# Crystals that contain phosphorus: calculated elastic constant C11, band gap, density and volume per atom

For 13 crystals that contain phosphorus I computed elastic constant C11, band gap, density and volume per atom at the r2SCAN level in GPAW. The table gives the values.

| crystal | structure | C11 (GPa) | band gap (eV) | density (g/cm³) | volume per atom (Å³) |
|---|---|---|---|---|---|
| CsNa2P | Heusler | 50 | 1.36 | 3.207 | 27.17 |
| In2CdSnP4 | I-42m | 96 | 0.90 | 4.751 | 25.54 |
| NaSnP | P6_3mc | 88 | 0.89 | 3.745 | 25.52 |
| CdSnP2 | I-42d | 93 | 0.79 | 4.785 | 25.43 |
| Ga2SbP | P-4m2 | 134 | 0.55 | 4.974 | 24.39 |
| Al4SbAsP2 | P-42m | 117 | 0.95 | 3.283 | 23.18 |
| YP | rock salt | 209 | 0.00 | 4.346 | 22.90 |
| Al4SbP3 | P-43m | 121 | 0.93 | 2.968 | 22.56 |
| Ga3As2P | P3m1 | 154 | 1.29 | 4.886 | 22.09 |
| MgSiP2 | I-42d | 129 | 1.63 | 2.270 | 20.91 |
| AlP | zinc blende | 139 | 1.94 | 2.338 | 20.58 |
| ZnSiP2 | I-42d | 151 | 1.56 | 3.414 | 18.90 |
| WP | I4_1md | 438 | 0.00 | 12.281 | 14.52 |

- The highest elastic constant C11 in the table belongs to WP (438 GPa), the lowest to CsNa2P (50 GPa).
- Sorting by elastic constant C11 shows a tendency: the crystals with a higher elastic constant C11 mostly have a smaller volume per atom.
- An exception is YP: its elastic constant C11 (209 GPa) is higher than that of MgSiP2 (129 GPa), yet its volume per atom (22.90 Å³) is larger than that of MgSiP2 (20.91 Å³).